Here we summarize PET-MAD-S 1.6 calculations in UPET 0.3.1 of the surface energy and mean nearest-neighbour distance for 15 films with (100) faces that contain palladium.

```
crystal          crystal structure    film  surface energy (J/m²)  mean nearest-neighbour distance (Å)
K2PdAs2(100)                  Cmcm   6.6 Å                  0.239                                2.753
PdSe2(100)                    Pbca  15.8 Å                  0.257                                2.453
CaPd2As2(100)               I4/mmm   8.6 Å                  0.814                                2.591
Ca2MgZnPd(100)                Imm2   8.7 Å                  0.850                                2.734
LaPdRuSn2(100)               I-4m2   4.5 Å                  0.944                                2.550
PdPtGe2(100)                Pmn2_1   7.4 Å                  1.248                                2.470
TiAlPdAs(100)               Pmn2_1   5.4 Å                  1.275                                2.464
CaPdBN(100)                 P4/nmm   9.3 Å                  1.326                                1.833
TiPdSi2(100)                Pmn2_1   3.9 Å                  1.391                                2.436
Cu5Pd(100)                    C2/m  12.7 Å                  1.663                                2.530
PdIrSi2(100)                Pmn2_1   7.0 Å                  1.861                                2.341
TaPd8(100)                  I4/mmm  12.4 Å                  1.897                                2.698
PdPt4(100)                    C2/m   8.0 Å                  1.909                                2.673
TaPd3(100)                  I4/mmm   5.9 Å                  2.297                                2.693
Co3Pd2PtO6(100)               C2/m  19.0 Å                  2.655                                1.887
```

In this table, K2PdAs2(100) has the largest mean nearest-neighbour distance, at 2.753 Å, and CaPdBN(100) the smallest, at 1.833 Å. We see no clear trend linking the mean nearest-neighbour distance to the surface energy in this set. For PdSe2(100) and TiPdSi2(100), the mean nearest-neighbour distance hardly differs (2.453 Å against 2.436 Å), whereas the surface energy does (0.257 J/m² against 1.391 J/m²).